The following data cover 6 point defects in crystals that contain lithium. For each, the table gives the maximum gap near the Fermi level, maximum shift of a host atom and outward shift of the neighbours, calculated with LDA in SIESTA 5.4.2.

\begin{tabular}{lrrrrr}
\hline
crystal & crystal structure & defect & max. gap near the Fermi level (eV) & max. shift of a host atom (Å) & mean outward shift of neighbours (Å) \\
\hline
LiSrH3 & cubic perovskite & H vacancy, cell of 39 atoms & 0.899 & 0.036 & 0.01 \\
LiH & rock salt & H vacancy, cell of 53 atoms & 1.714 & 0.046 & 0.05 \\
Li3ClO & Pm-3m & O vacancy, cell of 39 atoms & 2.924 & 0.048 & 0.05 \\
Li3N & P6/mmm & Li vacancy (2-fold site), +1\% biaxial strain in the (0001) plane, cell of 31 atoms & 1.140 & 0.050 & 0.05 \\
LiBr & I4/mmm & Li vacancy, +2\% biaxial strain in the (001) plane, cell of 31 atoms & 4.835 & 0.113 & 0.08 \\
LiAlH4 & I4\_1/a & Al-on-Li antisite, cell of 60 atoms & 2.178 & 0.163 & 0.04 \\
\hline
\end{tabular}

As a rule, crystals with a larger outward shift of the neighbours also have a larger maximum gap near the Fermi level, though the tendency is not strict. One exception is the Li vacancy in Li3N. Its outward shift of the neighbours is larger than that of the Al-on-Li antisite in LiAlH4 (0.05 Å against 0.04 Å), yet its maximum gap near the Fermi level is smaller (1.140 eV against 2.178 eV). The maximum gap near the Fermi level ranges from 0.899 eV for the H vacancy in LiSrH3 to 4.835 eV for the Li vacancy in LiBr. For the 3 crystals that contain hydrogen, the mean maximum gap near the Fermi level comes to 1.597 eV. The remaining crystals give a mean of 2.966 eV.